**Crystals of space group C2/m: band gap and effective electron mass**

This table gives calculated band gap and effective electron mass for 12 crystals of space group C2/m. The calculations used PBE+D3(BJ) and were run in CP2K 2026.2. All structures had been relaxed with PBEsol before these calculations. The mean atomic mass comes straight from the formula, not from the calculations.

| crystal | band gap (eV) | electron mass (mₑ) | mean atomic mass (u) |
|---|---|---|---|
| Mg2P2O7 | 5.5 | 0.5 | 20.23 |
| Ca2As2O7 | 3.5 | 0.5 | 31.09 |
| LuGaO3 | 2.9 | 0.4 | 58.54 |
| Mg2ZnO3 | 2.7 | 0.3 | 27.00 |
| Zn2Al2GaInO8 | 2.5 | 0.3 | 35.52 |
| AlInO3 | 2.5 | 0.3 | 37.96 |
| Ga2O3 | 2.3 | 0.2 | 37.49 |
| SiGe2SnO8 | 1.7 | 0.2 | 35.00 |
| Cd2As2O7 | 1.7 | 0.3 | 44.24 |
| NaCu7O4 | 0.9 | 1.7 | 44.32 |
| LiAg7O4 | 0.5 | 1.3 | 68.84 |
| AlGaAg2O4 | 0.3 | 0.3 | 47.06 |

The band gap mostly goes down as the mean atomic mass goes up. LuGaO3 and SiGe2SnO8 go against this. LuGaO3 has the higher mean atomic mass (58.54 u against 35.00 u), yet its band gap is larger (2.9 eV against 1.7 eV). Mg2P2O7 has the largest band gap in the table, at 5.5 eV. AlGaAg2O4 has the smallest band gap, at 0.3 eV. Measured band gaps are usually larger than those calculated with PBE+D3(BJ).